Density, mean nearest-neighbour distance and degree of spin polarisation near the Fermi level across crystals that contain oxygen

Here we have 12 crystals that contain oxygen. For each one, the density, mean nearest-neighbour distance and degree of spin polarisation near the Fermi level were calculated with PBEsol in VASP.

\begin{tabular}{lrrr}
\hline
crystal & density (g/cm³) & mean nearest-neighbour distance (Å) & degree of spin polarisation (\%) \\
\hline
MnO2 (rutile) & 5.32 & 1.87 & 34.0 \\
Li2TaOsO6 (R3) & 7.74 & 1.96 & 51.3 \\
NiAgO2 (P6\_3/mmc) & 7.43 & 1.97 & 61.6 \\
SrEuTi2O6 (Fm-3m) & 6.10 & 2.10 & 64.6 \\
Y2TiCoO6 (Fm-3m) & 5.91 & 2.03 & 80.3 \\
FePbO2 (P4/mmm) & 8.92 & 2.38 & 87.8 \\
La2ScTiO6 (R-3) & 6.17 & 2.09 & 96.6 \\
FeO (rock salt) & 6.22 & 2.12 & 99.8 \\
Sr2ZrRuO6 (I4/m) & 6.00 & 2.11 & 100.0 \\
BaSrMn2O6 (P4/mmm) & 6.29 & 2.07 & 100.0 \\
KZr2FeO6 (P4/mmm) & 4.61 & 2.19 & 100.0 \\
KZr2TiO6 (P4/mmm) & 4.57 & 2.17 & 100.0 \\
\hline
\end{tabular}

3 of the crystals contain zirconium. Their average degree of spin polarisation near the Fermi level comes to 100.0 %. The other crystals average 75.1 %. Put the degree of spin polarisation near the Fermi level next to the mean nearest-neighbour distance. Where the degree of spin polarisation near the Fermi level is higher, the mean nearest-neighbour distance is mostly larger as well. Compare BaSrMn2O6 with FePbO2. The degree of spin polarisation near the Fermi level is 100.0 % for BaSrMn2O6 and 87.8 % for FePbO2. The mean nearest-neighbour distance is 2.07 Å for BaSrMn2O6 and 2.38 Å for FePbO2. So here the trend breaks, since the mean nearest-neighbour distance of BaSrMn2O6 is smaller. Calculations like these do not tell us whether all of these crystals can be made. Some of them exist only on paper.